### Table of density of states near the Fermi level and work function for films with (001) faces

The table below lists the density of states near the Fermi level and work function of 12 films with (001) faces, calculated with LDA in Quantum ESPRESSO. The geometries used here come from an earlier relaxation with PBEsol.

| crystal | crystal structure | film | DOS within 0.2 eV of the Fermi level (states/eV per atom) | work function (eV) |
|---|---|---|---|---|
| ScN(001) | rock salt | 11.2 Å | 0.0 | 3.876 |
| Cu2Pt(001) | I4/mmm | 19.6 Å | 0.4 | 4.797 |
| ZrB12(001) | Fm-3m | 11.1 Å | 0.2 | 5.477 |
| RuO2(001) | – | 8 Å, Ru at the surface | 0.5 | 4.686 |
| TiGe2(001) | Fddd | 6.5 Å | 1.1 | 4.324 |
| HfNbC2(001) | – | 9 Å, Hf at the surface | 0.3 | 3.873 |
| Mg3Al4Tl2Cu3(001) | – | 11 Å, Tl at the surface | 0.5 | 4.348 |
| NbAl2(001) | – | 12 Å, Nb at the surface | 0.9 | 5.209 |
| BeAu(001) | P2_13 | 4.7 Å | 0.4 | 5.108 |
| AlPt(001) | – | 7 Å, Al at the surface | 0.3 | 4.815 |
| TiCu(001) | P4/nmm | 17.5 Å | 0.9 | 4.308 |
| NbCrC2(001) | – | 9 Å, Cr at the surface | 0.7 | 4.981 |

No clear tendency links the work function to the density of states near the Fermi level in this table. The density of states near the Fermi level ranges from 0.0 states/eV per atom for ScN(001) to 1.1 states/eV per atom for TiGe2(001).